**Worked example: effective electron mass, volume per atom and formation energy of crystals that contain bromine**

Consider the following 9 crystals that contain bromine. Their effective electron mass, volume per atom and formation energy were calculated using VASP at the rev-vdW-DF2 level, and the results are given in the table. The mean atomic mass listed here is fixed by the formula and is not part of the computed data.

<table>
<tr><th>crystal</th><th>structure</th><th>electron mass (mₑ)</th><th>volume per atom (Å³)</th><th>mean atomic mass (u)</th><th>formation energy (eV/atom)</th></tr>
<tr><td>CrCoBr3Cl3</td><td>R3</td><td>3.498</td><td>22.951</td><td>57.12</td><td>-0.931</td></tr>
<tr><td>NiSnBr6</td><td>R3</td><td>2.300</td><td>28.266</td><td>82.10</td><td>-0.793</td></tr>
<tr><td>CoBr2Cl</td><td>Cmcm</td><td>1.083</td><td>23.892</td><td>63.55</td><td>-0.671</td></tr>
<tr><td>PdBrCl</td><td>Cc</td><td>0.651</td><td>25.134</td><td>73.92</td><td>-0.537</td></tr>
<tr><td>CdSnI3Br</td><td>Cm</td><td>0.631</td><td>36.913</td><td>115.29</td><td>-0.880</td></tr>
<tr><td>SnBr2</td><td>Pnma</td><td>0.530</td><td>30.464</td><td>92.84</td><td>-1.030</td></tr>
<tr><td>KInBrCl</td><td>Amm2</td><td>0.368</td><td>31.300</td><td>67.32</td><td>-1.446</td></tr>
<tr><td>CaZnBr4</td><td>P2/m</td><td>0.357</td><td>28.671</td><td>70.85</td><td>-1.660</td></tr>
<tr><td>Be2Br3Cl</td><td>Cm</td><td>0.348</td><td>25.117</td><td>48.86</td><td>-1.332</td></tr>
</table>

The effective electron mass is largest for CrCoBr3Cl3 (3.498 mₑ) and smallest for Be2Br3Cl (0.348 mₑ). As a general tendency, where the effective electron mass is larger, the formation energy is higher too. Compare CrCoBr3Cl3 with PdBrCl. The effective electron mass of CrCoBr3Cl3 is larger (3.498 mₑ against 0.651 mₑ), while its formation energy is lower (-0.931 eV/atom against -0.537 eV/atom).